We look at 12 crystals of space group P-43m that contain sulfur in this table. The columns hold the Young's modulus, entropy at 298 K, isotopically pure lattice thermal conductivity at 300 K and longitudinal speed of sound. Every value was calculated with VASP 6.6.1 using PBEsol.

| crystal | Young's modulus (GPa) | entropy at 298 K (J/(K·mol of atoms)) | lattice thermal conductivity at 300 K, single isotopes (W/(m K)) | longitudinal speed of sound (km/s) |
|---|---|---|---|---|
| Hg4TeS3 | 38.1 | 46.8 | 1 | 3.069 |
| Cd4Se3S | 42.7 | 41.4 | 8 | 3.715 |
| ZnHg3S4 | 52.0 | 40.0 | 1 | 3.590 |
| Zn4Te3S | 67.1 | 38.3 | 10 | 4.061 |
| Cd4SeS3 | 46.8 | 38.0 | 9 | 4.029 |
| Zn3HgS4 | 73.4 | 32.8 | 6 | 4.582 |
| Zn4TeS3 | 81.0 | 32.6 | 16 | 4.836 |
| Zn4SeS3 | 87.0 | 31.1 | 22 | 5.139 |
| MgZn3S4 | 73.9 | 28.6 | 22 | 5.496 |
| Mg3ZnS4 | 56.6 | 26.8 | 15 | 5.970 |
| Be4Te3S | 110.5 | 23.8 | 43 | 5.201 |
| Be4TeS3 | 139.2 | 18.3 | 55 | 6.887 |

Start with the extremes. Be4TeS3 has the highest longitudinal speed of sound in the table, at 6.887 km/s. Hg4TeS3 has the lowest, at 3.069 km/s. Now compare entropy at 298 K and longitudinal speed of sound. Crystals with a higher entropy at 298 K mostly have a lower longitudinal speed of sound. This is a tendency, not a strict rule.

The trend does not hold for every pair. Compare Cd4Se3S with ZnHg3S4. The entropy at 298 K of Cd4Se3S is 41.4 J/(K·mol of atoms), that of ZnHg3S4 is 40.0 J/(K·mol of atoms). But the longitudinal speed of sound of Cd4Se3S is higher, at 3.715 km/s against 3.590 km/s. In this table, 3 crystals contain mercury. Their mean longitudinal speed of sound is 3.747 km/s. The remaining crystals average 5.037 km/s.